The table lists the density of states near the Fermi level, outward shift of the neighbours, maximum shift of a host atom and defect formation energy of 10 point defects in crystals that contain tantalum, calculated with r2SCAN in VASP.

| crystal | crystal structure | defect | DOS within 0.4 eV of the Fermi level (states/eV per atom) | mean outward shift of neighbours (Å) | max. shift of a host atom (Å) | defect formation energy (eV) |
|---|---|---|---|---|---|---|
| TaWO4 | P-42_1m | W vacancy, cell of 23 atoms | 0.29 | 0.2 | 0.28 | 0.03 |
| TiTaNb2C4 | P2/m | Ta vacancy, cell of 31 atoms | 0.26 | 0.1 | 0.09 | 5.32 |
| TaVC2 | P4/mmm | V vacancy, cell of 31 atoms | 0.42 | 0.1 | 0.14 | 3.86 |
| Ta2W2Si5Ge3 | Pm | Ge-on-Si antisite (site 4 of 5), cell of 24 atoms | 0.24 | 0.0 | 0.03 | 0.48 |
| Ta2NbC3 | P-3m1 | C vacancy (next to 6 Ta), cell of 23 atoms | 0.35 | 0.0 | 0.04 | 0.84 |
| Ta2NbIr | Heusler | Ir-on-Nb antisite, cell of 32 atoms | 0.61 | 0.0 | 0.02 | 0.41 |
| Ta2N | P-31m | N vacancy (site 1 of 2), cell of 26 atoms | 0.45 | 0.0 | 0.02 | 3.48 |
| TiTa2C3 | Immm | Ti-on-Ta antisite, cell of 30 atoms | 0.29 | 0.0 | 0.02 | −0.76 |
| HfTaNb2N4 | P3m1 | Ta-on-Nb antisite (site 1 of 2), cell of 32 atoms | 0.23 | 0.0 | 0.02 | 0.20 |
| TaWMo2P4 | Amm2 | Mo vacancy (site 2 of 2), cell of 23 atoms | 0.33 | 0.0 | 0.06 | 2.28 |

Where the maximum shift of a host atom is larger, the outward shift of the neighbours is usually larger too. Averaged over the 3 crystals that contain tungsten, the maximum shift of a host atom is 0.12 Å, against 0.05 Å for the rest.

Defect energies are for neutral defects and for atoms exchanged with the pure elements.